# Density and formation energy of crystals that contain zirconium

We calculated the density and formation energy of 14 crystals that contain zirconium. The method was PBE. The calculations ran in VASP. The mean atomic mass was not calculated. It is taken from the formula.

```
crystal,structure,mean atomic mass (u),density (g/cm³),formation energy (eV/atom)
ZrC2O6,C222,23.5,3.1,-1.615
K2MgZrO4,F-43m,32.2,2.4,-2.330
Sc4Zr3O12,R-3,34.0,4.6,-3.432
ZrSi2PbO8,Pmmm,40.2,6.0,-2.025
ScZr2TaO8,I-4,44.7,6.5,-3.267
Ba3ZrNb2O9,P-3m1,55.5,6.4,-2.990
Zr2WSnS8,C2/m,61.8,4.3,-0.942
ZrAl2Sn,Pmm2,66.0,5.4,-0.183
Zr2HfC3,I4/mmm,66.2,8.5,-0.952
SrZrRu2Si2,P4mm,72.9,5.8,-0.552
ZrTaCN,R3m,74.5,10.5,-1.126
Zr3HfNi7Ge6,R-3m,76.4,8.6,-0.617
ZrVMnOs,F-43m,96.8,10.8,-0.238
ZrHfAlAsTe2,P-4m2,104.5,7.9,-0.767
```

The highest formation energy in the table belongs to ZrAl2Sn, at -0.183 eV/atom. The lowest belongs to Sc4Zr3O12, at -3.432 eV/atom. The mean atomic mass and the formation energy tend to rise together. There may be exceptions. The tendency does not hold for ScZr2TaO8 and ZrC2O6. The mean atomic mass of ScZr2TaO8 is 44.7 u, that of ZrC2O6 is 23.5 u. The formation energy of ScZr2TaO8 is -3.267 eV/atom, that of ZrC2O6 is -1.615 eV/atom, so it is lower for ScZr2TaO8. Split the table into two groups. The 6 crystals that contain oxygen have a mean formation energy of -2.610 eV/atom. The rest have a mean of -0.672 eV/atom.

These calculations do not settle whether each crystal can be made. Several may exist only on paper.